### Crystals of four elements: band gap and effective electron mass

For 10 crystals of four elements, the band gap and effective electron mass were computed with PW91, using SIESTA. The results are given in the table. Structural relaxation was done beforehand with PBEsol. Unlike the other columns, the mean atomic mass follows from the chemical formula and needs no calculation.

```
crystal	structure	mean atomic mass (u)	band gap (eV)	electron mass (mₑ)
Na4Sb4Se7S	R3m	72.7	0.746	0.18
BaSrHf2O6	Amm2	67.8	3.649	0.46
Hf2SiGeO8	Pm	48.8	2.472	0.47
BaSrZr2O6	Amm2	50.3	3.221	0.58
Li2TaNbO6	R-3	38.4	2.780	0.61
BaSrTi2O6	Amm2	41.7	1.983	0.63
Ba3ZrTi2O9	Pmm2	49.5	2.148	0.69
Sr2TiSnO6	Pmm2	43.8	2.320	1.17
K4BiPCl12	R-3m	45.7	0.808	1.34
RbKCu2O4	Amm2	39.5	0.784	1.36
```

The effective electron mass and the mean atomic mass tend to move in opposite directions here: a larger effective electron mass usually comes with a lower mean atomic mass. The trend does not hold for K4BiPCl12 and Li2TaNbO6. The effective electron mass is 1.34 mₑ for K4BiPCl12 and 0.61 mₑ for Li2TaNbO6, while the mean atomic mass is 45.7 u and 38.4 u respectively, so the mean atomic mass of K4BiPCl12 is higher. RbKCu2O4 has the largest effective electron mass in the table (1.36 mₑ), and Na4Sb4Se7S the smallest (0.18 mₑ). Whether all of these crystals can be made is not something these calculations show, and some of them exist only on paper.